**Calculated change in volume per atom and distance to the site's neighbours of point defects in crystals that contain tungsten**

Listed below are 13 point defects in crystals that contain tungsten together with their change in volume per atom and distance to the site's neighbours. These values were obtained from calculations with MACE-MPA-0 performed in MACE 0.3.16.

| crystal | crystal structure | defect | change in volume (%) | mean distance to neighbours (Å) |
|---|---|---|---|---|
| W3MoO12 | P4 | Nb-doped, cell of 32 atoms | 1.13 | 1.9490 |
| WMo2C3 | P-6m2 | Hf-doped, cell of 24 atoms | 2.10 | 2.2515 |
| WMoSi3Ge | Amm2 | Cu-doped, cell of 36 atoms | -0.52 | 2.6246 |
| Co3W | P6_3/mmc | Zr-doped, cell of 24 atoms | 2.07 | 2.6266 |
| Al4W | I4/m | Ta-doped, cell of 25 atoms | 1.21 | 2.7729 |
| WMo2 | I4/mmm | Hf-doped, cell of 27 atoms | 1.13 | 2.7857 |
| WO3 | P4/nmm | 25% Hf | 4.44 | 2.0360 |
| VW2N3 | Amm2 | 10% Sn | 1.63 | 2.2229 |
| NbAlWC | P6_3mc | Pb-doped, cell of 32 atoms | 1.77 | 2.9917 |
| WGe2 | I4/mmm | Bi-doped, cell of 27 atoms | 2.69 | 2.8478 |
| TaWMo2 | Heusler | Mn-doped, cell of 32 atoms | -0.62 | 2.7473 |
| VWC2 | Pmm2 | 25% B | 1.84 | 2.1637 |
| WSiC2 | P6_3mc | 12.5% Ga | 1.25 | 2.0018 |

Of the crystals in the table, Pb-doped NbAlWC had the largest distance to the site's neighbours, at 2.9917 Å, and Nb-doped W3MoO12 the smallest, at 1.9490 Å. For these crystals, the distance to the site's neighbours was not a useful guide to the change in volume per atom, as the two showed no clear relation.